**Computed values: defect formation energy and maximum gap near the Fermi level of point defects in crystals that contain bismuth**

This table holds calculated defect formation energy and maximum gap near the Fermi level for 10 point defects in crystals that contain bismuth. The method was r2SCAN, run in GPAW.

| crystal | crystal structure | defect | defect formation energy (eV) | max. gap near the Fermi level (eV) |
|---|---|---|---|---|
| BiSbO4 | C2/c | Bi-on-Sb antisite, cell of 36 atoms | 2.7 | 2.651 |
| SrBi2O6 | P-31m | H interstitial, cell of 28 atoms | -0.6 | 1.699 |
| Ga2BiSe4 | P4/nnc | Bi vacancy, cell of 27 atoms | 2.6 | 1.426 |
| PbBi2Se4 | – | Bi vacancy, sheet, cell of 27 atoms | 2.6 | 1.200 |
| Na3BiSe4 | I-43m | Se-on-Bi antisite, cell of 32 atoms | 1.4 | 0.945 |
| BiSbTe2Se | – | Te-on-Se antisite (next to 3 Sb), sheet, cell of 20 atoms | 0.1 | 0.927 |
| SnBiSbS4 | – | Bi-on-Sb antisite, sheet, cell of 28 atoms | -0.5 | 0.898 |
| BiSbTe3 | – | Te vacancy (next to 2 Bi and 1 Sb), sheet, cell of 19 atoms | 1.4 | 0.665 |
| InBi2SbTe6 | – | Te vacancy (next to 2 Bi and 1 In), sheet, cell of 19 atoms | 1.4 | 0.464 |
| BiFeO3 | R3c | Bi vacancy, cell of 29 atoms | 5.2 | 0.385 |

The Bi-on-Sb antisite in BiSbO4 has the largest maximum gap near the Fermi level in the table, at 2.651 eV. The Bi vacancy in BiFeO3 has the smallest, at 0.385 eV. Here the defect formation energy does not follow the maximum gap near the Fermi level in any clear pattern. Each defect is neutral. Its energy assumes that atoms go to or come from the pure elements.